This page collects 9 crystals of two elements together with their Fermi velocity and density of states near the Fermi level, which we calculated with PBEsol using Quantum ESPRESSO. Note on the columns: the mean atomic mass follows from the formula alone and does not depend on the calculations.

| crystal | structure | mean atomic mass (u) | mean Fermi velocity (×10⁵ m/s) | DOS within 0.2 eV of the Fermi level (states/eV per atom) |
|---|---|---|---|---|
| Ni3Sn | Cu3Au type | 73.7 | 1.5 | 0.7 |
| CsN2 | I4/mmm | 53.6 | 3.8 | 0.6 |
| RhRu | C2/m | 102.0 | 4.2 | 1.1 |
| ZrHf | R-3m | 134.9 | 4.7 | 1.4 |
| Cu3Pt | R-3m | 96.4 | 8.5 | 0.3 |
| NiSb | rock salt | 90.2 | 8.8 | 0.6 |
| AlSb | rock salt | 74.4 | 8.9 | 0.5 |
| Al3Cu | P-6m2 | 36.1 | 10.1 | 0.3 |
| CdAg | Fd-3m | 110.1 | 14.9 | 0.2 |

On the whole, the Fermi velocity runs against the density of states near the Fermi level: where the density of states near the Fermi level is higher, the Fermi velocity tends to be lower. One exception to this is ZrHf, which has a higher density of states near the Fermi level than Ni3Sn (1.4 states/eV per atom against 0.7 states/eV per atom), yet its Fermi velocity of 4.7 ×10⁵ m/s is higher than the 1.5 ×10⁵ m/s of Ni3Sn. Of all the crystals in the table, ZrHf has the highest density of states near the Fermi level at 1.4 states/eV per atom, while CdAg has the lowest at 0.2 states/eV per atom.